## Calculated volume per atom, density of states near the Fermi level and density of crystals that contain zirconium

Below are 12 crystals that contain zirconium with their volume per atom, density of states near the Fermi level and density. All values come from PBE calculations run in VASP.

| crystal | structure | volume per atom (Å³) | DOS within 0.2 eV of the Fermi level (states/eV per atom) | density (g/cm³) |
|---|---|---|---|---|
| Zr2HfTiSi4 | Pm | 16.940 | 0.284 | 6.39 |
| ZrWC | P3m1 | 14.505 | 0.519 | 10.96 |
| ZrSiSnS6 | P3m1 | 20.265 | 0.328 | 3.92 |
| ZrWSi4 | C2/m | 15.225 | 0.311 | 7.04 |
| Zr4H5 | P-42m | 11.877 | 0.487 | 5.75 |
| ZrTaGe2 | Immm | 18.169 | 0.457 | 9.54 |
| Y2Zr3Al3 | Amm2 | 22.543 | 0.843 | 4.90 |
| ZrHf3N4 | Pm-3m | 11.776 | 0.320 | 12.03 |
| ZrTaCoSi2 | I-4m2 | 16.000 | 0.669 | 8.04 |
| ZrFe2Si2 | I4/mmm | 13.806 | 0.756 | 6.23 |
| ZrHfTiS6 | P3m1 | 18.405 | 0.343 | 5.11 |
| ZrHfSnS6 | P3m1 | 21.824 | 0.389 | 4.91 |

The volume per atom and the density tend to move in opposite directions: where the volume per atom is larger, the density is usually lower. Compare ZrTaGe2 and Zr4H5: the volume per atom of ZrTaGe2 is larger (18.169 Å³ against 11.877 Å³), while its density of 9.54 g/cm³ is higher than the 5.75 g/cm³ of Zr4H5. Density equals mean atomic mass divided by volume per atom. For ZrTaGe2 the volume per atom is larger than for Zr4H5, but the mean atomic mass is higher, 104.4 u against 41.1 u, which makes ZrTaGe2 the denser of the two. Similar volumes per atom do not imply similar densities: Zr4H5 and ZrHf3N4 have volumes per atom of 11.877 Å³ and 11.776 Å³ but densities of 5.75 g/cm³ and 12.03 g/cm³. Averaged over the 3 crystals that contain sulfur, the volume per atom is 20.165 Å³. For the rest it is 15.649 Å³. At the two ends of the volume per atom range are Y2Zr3Al3, with 22.543 Å³, and ZrHf3N4, with 11.776 Å³.